### Volume per atom, transverse speed of sound and shear modulus of crystals of space group I4/mmm that contain silicon

This table holds 7 crystals of space group I4/mmm that contain silicon. The volume per atom, transverse speed of sound and shear modulus shown for each were calculated with r2SCAN in the unnamed plane-wave code.

```
crystal   volume per atom (Å³)  transverse speed of sound (km/s)  shear modulus (GPa)
WSi2                      13.4                             4.597                209.4
MoSi2                     13.4                             5.587                196.7
NbSi2                     14.7                             5.002                140.9
CoSi2                     11.7                             4.039                 88.8
TiCo2Si2                  12.6                             4.196                103.3
Nb2Si2C3                  11.4                             4.079                 96.6
ZrCo2Si2                  13.3                             4.356                125.9
```

No crystal in the table has a volume per atom above that of NbSi2 (14.7 Å³) or below that of Nb2Si2C3 (11.4 Å³). On the whole, volume per atom rises with transverse speed of sound in this table, though not in every case. Not every pair fits. The volume per atom of MoSi2 is smaller than that of NbSi2 (13.4 Å³ against 14.7 Å³), although the transverse speed of sound of MoSi2 is higher (5.587 km/s against 5.002 km/s).